# Calculated mean nearest-neighbour distance and density of crystals that contain lithium

We report the mean nearest-neighbour distance and density of 6 crystals that contain lithium, calculated at the PBE+D2 level with Quantum ESPRESSO.

```
crystal	mean nearest-neighbour distance (Å)	density (g/cm³)
Li2Se (antifluorite)	2.5937	2.870
LiMgAs (half-Heusler)	2.6534	3.065
Li7AgO4 (P-43m)	2.0181	3.338
Li2Te (antifluorite)	2.7884	3.519
LiAsSe2 (P4/mmm)	2.6436	5.135
LiPd (WC type)	2.5670	7.076
```

In this set, the density spans 2.870 g/cm³ (Li2Se) to 7.076 g/cm³ (LiPd). We find no clear connection between the density and the mean nearest-neighbour distance in this set.